This table summarises the density of states near the Fermi level and Fermi velocity of 13 crystals of the Cu3Au type. The values are not measured but were calculated with PBE in CP2K 2026.2. Relaxation of the crystal structures was carried out in advance with PBEsol.

\begin{tabular}{lrr}
\hline
crystal & DOS within 0.2 eV of the Fermi level (states/eV per atom) & mean Fermi velocity (×10⁵ m/s) \\
\hline
TiZn3 & 0.8 & 3.7 \\
Cu3Pd & 0.4 & 6.9 \\
NiMo3 & 0.8 & 5.5 \\
TiCo3 & 1.0 & 2.6 \\
NiCu3 & 0.5 & 4.8 \\
CuAu3 & 0.3 & 8.1 \\
GaPt3 & 0.6 & 3.5 \\
Ag3Au & 0.3 & 11.0 \\
Ni3Pt & 1.5 & 2.7 \\
Fe3Pt & 1.0 & 3.2 \\
HfIr3 & 0.7 & 5.1 \\
Zr3Al & 0.7 & 3.6 \\
MnNi3 & 0.9 & 2.6 \\
\hline
\end{tabular}

A mean density of states near the Fermi level of 0.4 states/eV per atom is found for the 3 crystals that contain copper, as against 0.8 states/eV per atom for the rest of the table. In general, the density of states near the Fermi level decreases as the Fermi velocity increases, although the correspondence is not strict. NiMo3 departs from this tendency. Its Fermi velocity is higher than that of GaPt3 (5.5 ×10⁵ m/s against 3.5 ×10⁵ m/s), yet its density of states near the Fermi level is higher (0.8 states/eV per atom against 0.6 states/eV per atom).